None of the numbers in this table were measured. They are the Poisson's ratio, volume per atom, minimum optical phonon frequency and elastic constant C33 of 10 crystals of space group P4/mmm, computed with PBE in VASP.

| crystal | Poisson's ratio | volume per atom (Å³) | min. optical phonon at Γ (cm⁻¹) | C33 (GPa) |
|---|---|---|---|---|
| BaCaHf2O6 | 0.262 | 14.308 | -125.51 | 330 |
| LaPd2Sn | 0.403 | 21.851 | -31.61 | 98 |
| Cs2BrCl | 0.280 | 39.751 | 30.81 | 30 |
| Ba2ZrHfO6 | 0.241 | 15.015 | 74.77 | 302 |
| TaNb2AlW4 | 0.351 | 16.779 | 98.10 | 295 |
| Ga2Co | 0.285 | 14.519 | 111.53 | 231 |
| TiNbRu2 | 0.332 | 15.233 | 135.01 | 314 |
| ScAlN2 | 0.190 | 10.204 | 137.20 | 369 |
| HfVN2 | 0.241 | 10.539 | 139.50 | 548 |
| HfTiN2 | 0.238 | 10.756 | 200.12 | 594 |

Of all the crystals in the table, HfTiN2 has the highest minimum optical phonon frequency, at 200.12 cm⁻¹, and BaCaHf2O6 has the lowest, at -125.51 cm⁻¹. As a rule of thumb, the minimum optical phonon frequency follows the elastic constant C33 here. A crystal whose elastic constant C33 is higher mostly has a minimum optical phonon frequency that is higher. One exception is BaCaHf2O6. Its elastic constant C33 of 330 GPa is higher than the 231 GPa of Ga2Co, but its minimum optical phonon frequency, at -125.51 cm⁻¹, is lower than that of Ga2Co, at 111.53 cm⁻¹. If we separate the 3 crystals that contain nitrogen from the rest, the mean minimum optical phonon frequency comes to 158.94 cm⁻¹ for that group and 41.87 cm⁻¹ for the others.

The volumes from PBE are usually somewhat larger than measured values, so the densities it gives are somewhat too low. Phonon frequencies are normally positive. When the table shows a negative one, it stands for an imaginary frequency, a sign that the crystal is not stable as built here.